Calculated values of net spin moment per atom, formation energy and volume per atom for crystals of space group P-3m1

This table holds calculated values, not measured ones: the net spin moment per atom, formation energy and volume per atom of 8 crystals of space group P-3m1, obtained with PBE+U in VASP 6.6.1. I did not calculate the mean atomic mass. It comes directly from the chemical formula. Whether all of these crystals can be made is not something these calculations reveal, and some exist only on paper.

| crystal | mean atomic mass (u) | net moment per atom (μB) | formation energy (eV/atom) | volume per atom (Å³) |
|---|---|---|---|---|
| Cs3LuV2O8 | 57.4 | 0.00 | −2.73 | 19.5 |
| VTlMo2O8 | 47.9 | 0.00 | −2.10 | 18.4 |
| V2Ag4O7 | 49.6 | 0.00 | −1.25 | 17.5 |
| Cr2InMo4O17 | 36.4 | 0.12 | −1.86 | 15.5 |
| Gd2Co5Si8 | 55.6 | 0.83 | −0.62 | 14.2 |
| Ba3Nb2VO9 | 52.8 | 0.20 | −3.20 | 14.2 |
| NaVSeO4 | 31.0 | 0.29 | −1.53 | 13.8 |
| Sr5Cr3Fe2O14 | 38.7 | 0.17 | −2.50 | 13.7 |

Crystals with a larger net spin moment per atom mostly have a smaller volume per atom. Compare Gd2Co5Si8 with Sr5Cr3Fe2O14. Although Gd2Co5Si8 has the larger net spin moment per atom, 0.83 μB against 0.17 μB, its volume per atom of 14.2 Å³ is larger than that of Sr5Cr3Fe2O14, 13.7 Å³. Averaged over the 5 crystals that contain vanadium, the net spin moment per atom is 0.10 μB, compared with 0.37 μB for the remaining crystals.